Values of mean nearest-neighbour distance and density of states near the Fermi level for crystals that contain germanium

This table lists the mean nearest-neighbour distance and density of states near the Fermi level of 15 crystals that contain germanium, calculated with PBE in CP2K 2026.2. Unlike the other columns, the mean atomic mass is simply worked out from each formula.

| crystal | structure | mean nearest-neighbour distance (Å) | mean atomic mass (u) | DOS within 0.2 eV of the Fermi level (states/eV per atom) |
|---|---|---|---|---|
| Ba2ZnGeO5 | Pmm2 | 2.0775 | 54.74 | 0.117 |
| GeSnPb2 | P3m1 | 2.8539 | 151.44 | 0.394 |
| ZrSiGe2N4 | I-4 | 1.9600 | 40.07 | 0.154 |
| NiRuGe | P6_3/mmc | 2.4923 | 77.46 | 0.890 |
| CoPtSiGe | Pmc2_1 | 2.3326 | 88.68 | 0.243 |
| PdRu3Si2Ge2 | Pm | 2.4611 | 76.38 | 0.444 |
| W3GeSn5 | Fmm2 | 2.8426 | 135.30 | 0.315 |
| W2SiGe | P-6m2 | 2.5348 | 117.10 | 0.331 |
| Li2MgSiGe2 | R3m | 2.5767 | 35.26 | 0.208 |
| Ta2Si3Ge | F222 | 2.5463 | 86.46 | 0.608 |
| Pd4SiGe | P-6m2 | 2.5805 | 87.73 | 0.510 |
| Ge9Sn | Imm2 | 2.5166 | 77.24 | 0.044 |
| TaSiGe | P3_212 | 2.6340 | 93.89 | 0.390 |
| TaGe2 | P6_222 | 2.6906 | 108.74 | 0.376 |
| Ge3C | Pmn2_1 | 2.0535 | 57.48 | 0.070 |

At 2.8539 Å, the mean nearest-neighbour distance of GeSnPb2 is the largest mean nearest-neighbour distance here. The smallest mean nearest-neighbour distance is that of ZrSiGe2N4, at 1.9600 Å. On the whole, a larger mean nearest-neighbour distance goes along with a higher mean atomic mass in this table. Compare Li2MgSiGe2 with CoPtSiGe. Although the mean nearest-neighbour distance of Li2MgSiGe2 is larger (2.5767 Å against 2.3326 Å), its mean atomic mass is lower, at 35.26 u against 88.68 u. Li2MgSiGe2 and Ta2Si3Ge nearly match in mean nearest-neighbour distance (2.5767 Å and 2.5463 Å), while their values of mean atomic mass, 35.26 u and 86.46 u, are clearly apart. Not all of these crystals are necessarily possible to make. Calculations of this kind can't tell, and some of them exist only on paper.